Crystals that contain copper: calculated densities of states near the Fermi level

I ran LDA calculations in FLEUR MaX-R8.1 for 20 crystals that contain copper, and the table gives the densities of states near the Fermi level that came out of them. Before these calculations, I relaxed the crystal structures with r2SCAN. The mean atomic mass is given by the formula and does not depend on the calculations.

```
crystal,DOS within 0.2 eV of the Fermi level (states/eV per atom),mean atomic mass (u)
Ba2Cu2AsP (P-6m2),0.143,84.61
CuSnPF (P4/mmm),0.147,58.06
Al4CuMo (I4/mmm),0.161,44.57
Ca2Cu2AsP (P-6m2),0.163,52.19
Cu3SbS4 (I-43m),0.182,55.08
Cu5AgSn2 (Pmm2),0.252,82.88
In2Cu2Au (P3m1),0.260,110.74
Al2Cu (CdI2 type),0.269,39.17
LaCuO3 (R-3c),0.281,50.09
BaCuSn3 (I4mm),0.288,111.40
Al5Ni3CuIr (P4mm),0.303,56.68
InCu2 (P-3m1),0.315,80.64
Al2Cu (I4/mcm),0.340,39.17
Al4CuPt (P4/mmm),0.363,61.09
Cu2Sn3 (P6_3/mmc),0.412,96.64
Nb2AlCu (Pmmm),0.664,69.09
Cu2Ir (P-3m1),0.707,106.44
TiNb2Cu6Pt (P4mm),0.817,81.00
TiAl4Cu (I4/mmm),0.934,36.56
Cu7W (Fm-3m),1.039,78.58
```

Knowing the mean atomic mass of a crystal in this table tells me little about its density of states near the Fermi level. The highest density of states near the Fermi level in the table belongs to Cu7W, at 1.039 states/eV per atom, and the lowest to Ba2Cu2AsP, at 0.143 states/eV per atom.